The table lists outward shift of the neighbours, defect formation energy and maximum shift of a host atom for 9 niobium vacancies. All values were calculated with PET-MAD-S 1.6 in UPET 0.3.1.

| crystal | crystal structure | defect | mean outward shift of neighbours (Å) | defect formation energy (eV) | max. shift of a host atom (Å) |
|---|---|---|---|---|---|
| YNbNi2Sn2 | R3m | Nb vacancy, cell of 23 atoms | −0.399 | 2.7 | 1.7 |
| Ti3NbSi4 | Pmmm | Nb vacancy, cell of 31 atoms | −0.107 | 1.5 | 0.2 |
| Nb3Ir | Pm-3n | Nb vacancy, cell of 31 atoms | −0.049 | 2.3 | 0.3 |
| TaNb2VC3 | R3m | Nb vacancy (3-fold site), cell of 27 atoms | −0.034 | 4.0 | 0.1 |
| TaNbVC3 | P3m1 | Nb vacancy, cell of 23 atoms | −0.009 | 4.5 | 0.1 |
| Nb3Ga | Pm-3n | Nb vacancy, cell of 31 atoms | −0.002 | 2.3 | 0.2 |
| Ta3NbC4 | P-6m2 | Nb vacancy, cell of 31 atoms | 0.037 | 5.0 | 0.1 |
| ZrHf2NbN4 | Cmmm | Nb vacancy, cell of 31 atoms | 0.042 | 0.5 | 0.1 |
| TiNbRu2 | Heusler | Nb vacancy, cell of 31 atoms | 0.045 | 1.6 | 0.1 |

For the Nb vacancy in TiNbRu2 the outward shift of the neighbours is 0.045 Å, the largest value here. For the Nb vacancy in YNbNi2Sn2 it is −0.399 Å, the smallest value. In most cases, the crystal with the larger outward shift of the neighbours has the smaller maximum shift of a host atom. Compare the Nb vacancy in Nb3Ga with the Nb vacancy in TaNb2VC3. The outward shift of the neighbours is −0.002 Å for the Nb vacancy in Nb3Ga and −0.034 Å for the Nb vacancy in TaNb2VC3. The maximum shift of a host atom is 0.2 Å for the Nb vacancy in Nb3Ga and 0.1 Å for the Nb vacancy in TaNb2VC3, so the Nb vacancy in Nb3Ga has the larger maximum shift of a host atom despite its larger outward shift of the neighbours.